Table contents: mean nearest-neighbour distance and surface energy of 8 films with (10-10) faces that contain tin, from PET-MAD-S 1.6 calculations performed with UPET.

| crystal | crystal structure | film | mean nearest-neighbour distance (Å) | surface energy (J/m²) |
|---|---|---|---|---|
| Sn2PbS3(10-10) | P-3m1 | 14.5 Å | 2.6698 | 0.17 |
| CuAuSn2(10-10) | P-3m1 | 11.2 Å | 2.6585 | 0.80 |
| Ba4CdHgSn2(10-10) | R-3m | 3.5 Å | 3.3638 | 0.50 |
| AuSn(10-10) | NiAs type | 15.3 Å | 2.8091 | 0.69 |
| KSnAs(10-10) | P6_3mc | 7.1 Å | 2.8621 | 0.64 |
| CdAuSn2(10-10) | P-3m1 | 11.7 Å | 2.8114 | 0.64 |
| GeSn(10-10) | NiAs type | 6.7 Å | 2.8635 | 0.49 |
| La2Sn(10-10) | P6_3/mmc | 9.8 Å | 3.1842 | 0.97 |

Among the listed crystals, surface energy is highest for La2Sn(10-10) (0.97 J/m²) and lowest for Sn2PbS3(10-10) (0.17 J/m²). Within this table, surface energy does not follow mean nearest-neighbour distance in any evident way. For Sn2PbS3(10-10) and CuAuSn2(10-10), mean nearest-neighbour distance agrees closely (2.6698 Å against 2.6585 Å), but surface energy does not (0.17 J/m² against 0.80 J/m²).